For 9 crystals of space group P4/mmm that contain oxygen, we calculated the Young's modulus, elastic constant C13 and volume per atom with rigid-ion Morse, using LAMMPS, and the results are collected in the table below. The mean atomic mass is included for reference and is obtained from the formula alone, not from the calculations.

```
crystal	mean atomic mass (u)	Young's modulus (GPa)	C13 (GPa)	volume per atom (Å³)
Ba2SrZr3O9	52	258.5	79	14.644
Ba4Zr3SnO12	57	255.4	87	14.607
BaSrZr2O6	50	257.0	77	14.577
Ba2CaSn3O9	54	226.3	92	13.672
SrCaSn2O6	46	231.9	85	13.203
BaSrTiSnO6	49	233.0	110	13.112
Sr2TiSnO6	44	237.3	105	12.752
Ba2CaTi3O9	40	227.5	127	12.353
Ca2TiSnO6	34	248.6	99	12.187
```

There is a broad tendency for the volume per atom to be smaller in crystals whose elastic constant C13 is higher. The trend does not hold for BaSrTiSnO6 and Ca2TiSnO6. Although the elastic constant C13 of BaSrTiSnO6, 110 GPa, is higher than that of Ca2TiSnO6, 99 GPa, its volume per atom is larger, at 13.112 Å³ against 12.187 Å³. Among these crystals, Ba2CaTi3O9 has the highest elastic constant C13 at 127 GPa, while BaSrZr2O6 has the lowest at 77 GPa. For the 4 crystals that contain titanium, the mean elastic constant C13 comes to 110 GPa, against 84 GPa for all others.